Calculations with PET-OMat-S in UPET provide the elastic constant C11, minimum optical phonon frequency, transverse speed of sound and elastic constant C44 of the 11 crystals that contain molybdenum gathered in the table below.

| crystal | C11 (GPa) | min. optical phonon at Γ (cm⁻¹) | transverse speed of sound (km/s) | C44 (GPa) |
|---|---|---|---|---|
| MoN (P6_3/mmc) | 581.8 | 108.9 | 4.7 | 215.78 |
| NbMoN2 (P6_3/mmc) | 572.4 | 126.3 | 5.1 | 246.97 |
| Mo3Si (Pm-3n) | 483.0 | 132.3 | 3.9 | 109.25 |
| TiMoN2 (P312) | 470.8 | 131.0 | 5.0 | 212.65 |
| Al2MoO6 (P-31m) | 418.9 | 254.0 | 5.8 | 198.84 |
| ZrMoN2 (P4/mmm) | 409.9 | -163.3 | 3.4 | 45.83 |
| NbMoN (P3m1) | 350.3 | 133.5 | 3.1 | 51.77 |
| Ti2MoSiC2 (P-6m2) | 347.3 | 76.7 | 4.7 | 148.38 |
| NbMo2 (P-3m1) | 331.9 | 197.2 | 2.9 | 99.72 |
| Ti2CuMo (P4/mmm) | 209.3 | 124.8 | 2.3 | 23.76 |
| InFeMo (I4mm) | 204.9 | 115.3 | 2.5 | 73.46 |

A tendency can be seen between the two properties, in that a higher elastic constant C44 usually comes with a higher transverse speed of sound. A departure from this tendency is seen for MoN and Al2MoO6. Of the two, MoN has the higher elastic constant C44, 215.78 GPa compared with 198.84 GPa, whereas its transverse speed of sound, 4.7 km/s, is lower than the 5.8 km/s of Al2MoO6. Another departure occurs between NbMo2 and ZrMoN2. Here NbMo2 combines the higher elastic constant C44, 99.72 GPa as against 45.83 GPa, with a transverse speed of sound of 2.9 km/s that is lower than that of ZrMoN2 (3.4 km/s). The transverse speeds of sound range from 2.3 km/s for Ti2CuMo up to 5.8 km/s for Al2MoO6. The phonon frequencies are listed in the table below, with imaginary frequencies written as negative numbers by convention, so any negative entry marks a structure that is unstable in this form.